Ionisation energy, band gap, electron affinity and layer spacing of sheets that contain silicon

For 8 sheets that contain silicon, the ionisation energy, band gap, electron affinity and layer spacing were calculated with r2SCAN+D3(BJ), using the unnamed code, and the results are collected in the following table.

\begin{tabular}{lrrrrr}
\hline
crystal & form & ionisation energy (eV) & band gap (eV) & electron affinity (eV) & layer spacing (Å) \\
\hline
SiS2 & parallel, S over a deeper S & 6.73 & 1.8 & 4.98 & 5.87 \\
ScSiSe3 & 4 layers & 6.38 & 1.5 & 4.88 & 6.64 \\
SiS & 2 layers & 5.06 & 0.4 & 4.70 & 6.81 \\
YSiTe3 & 2 layers & 5.92 & 1.2 & 4.70 & 7.32 \\
SiSbTe3 & 4 layers & 4.78 & 0.8 & 3.95 & 7.14 \\
SiTe2 & 2 layers & 5.30 & 1.4 & 3.90 & 6.84 \\
SiBiTe3 & 2 layers & 5.26 & 1.4 & 3.85 & 7.30 \\
Al2Si4O11 & 2 layers & 7.27 & 5.1 & 2.22 & 9.25 \\
\hline
\end{tabular}

In general, the band gap increases with the ionisation energy, although the correspondence is not strict. YSiTe3 departs from this trend. Its ionisation energy is higher than that of SiBiTe3 (5.92 eV against 5.26 eV), yet its band gap is smaller (1.2 eV against 1.4 eV). The band gap is largest for Al2Si4O11, at 5.1 eV, and smallest for SiS, at 0.4 eV.